The table lists the maximum shift of a host atom and defect formation energy of 12 point defects in crystals that contain nitrogen. All values were calculated with SevenNet-0 in SevenNet 0.13.0.

```
crystal    crystal structure                                      defect  max. shift of a host atom (Å)  defect formation energy (eV)
TaMoN2                 P-3m1         Ta-on-Mo antisite, cell of 36 atoms                           0.11                        −1.172
Nb3MoN4                 Pmm2                Mo vacancy, cell of 31 atoms                           0.15                         0.438
Mg2SiGeN4                 Pc         Si-on-Ge antisite, cell of 32 atoms                           0.11                        −2.288
TiN                rock salt            O interstitial, cell of 33 atoms                           0.31                         1.133
Ge3N4                   P31c            O interstitial, cell of 29 atoms                           0.31                         1.193
W6MoN7                    Cm   N vacancy (site 5 of 7), cell of 41 atoms                           0.13                         0.915
MoN                 P6_3/mmc  Mo vacancy (site 2 of 2), cell of 31 atoms                           0.11                         1.021
Hf3N2                   R-3m           Hf interstitial, cell of 36 atoms                           0.36                         6.879
Zr3CN                    R3c            O interstitial, cell of 31 atoms                           0.08                        −4.562
Zr3HfNbN5                 Cm  Zr vacancy (site 3 of 3), cell of 29 atoms                           0.17                         2.405
Si2N2O                Cmc2_1                 O vacancy, cell of 29 atoms                           0.28                         6.661
SiGe5N8                  I-4           Cu interstitial, cell of 29 atoms                           0.35                         4.068
```

Among these crystals, the Hf interstitial in Hf3N2 has the highest defect formation energy (6.879 eV) and the O interstitial in Zr3CN the lowest defect formation energy (−4.562 eV). There is a broad trend in the table. A higher defect formation energy tends to go with a larger maximum shift of a host atom, though not in every case.

Not every crystal fits. The Mo vacancy in MoN has the higher defect formation energy (1.021 eV, against 0.438 eV for the Mo vacancy in Nb3MoN4) but the smaller maximum shift of a host atom (0.11 Å, against 0.15 Å). Likewise, the Zr vacancy in Zr3HfNbN5 has a higher defect formation energy than the O interstitial in TiN (2.405 eV against 1.133 eV), while its maximum shift of a host atom is smaller (0.17 Å against 0.31 Å). Defect energies are for neutral defects, with atoms exchanged with the pure elements.